### Films that contain gallium, calculated mean nearest-neighbour distance and surface energy

For 11 films that contain gallium, mean nearest-neighbour distance and surface energy were calculated with PET-OMAD-S using UPET 0.3.1. The results are listed below.

```
crystal             crystal structure    film  mean nearest-neighbour distance (Å)  surface energy (J/m²)
GaIn2N3(100)                   Cmc2_1   5.2 Å                                 2.00                    1.6
AlGaS3(001)                      C2/m  20.3 Å                                 2.27                    0.7
GaInS3(001)                      C2/m  14.0 Å                                 2.34                    0.7
Ga2In3As2P3(100)                 Imm2   6.2 Å                                 2.47                    0.7
Al2Ga2InSb5(11-20)                R3m   8.8 Å                                 2.66                    0.5
GaTlAsP(11-20)                   P3m1   4.1 Å                                 2.40                    0.4
AlGa4InAs6(010)                    Cm  18.2 Å                                 2.46                    0.6
Al3Ga2As2P3(010)                   Cm   5.9 Å                                 2.36                    0.9
GaCo2As(100)                     P2_1   9.3 Å                                 2.29                    1.8
Li2Ga(010)                       Cmcm  14.0 Å                                 2.67                    1.2
GaBSb2(11-20)                     R3m   6.1 Å                                 2.23                    0.5
```

In this table, surface energy and mean nearest-neighbour distance show no clear relation. Surface energy is highest for GaCo2As(100) (1.8 J/m²) and lowest for GaTlAsP(11-20) (0.4 J/m²).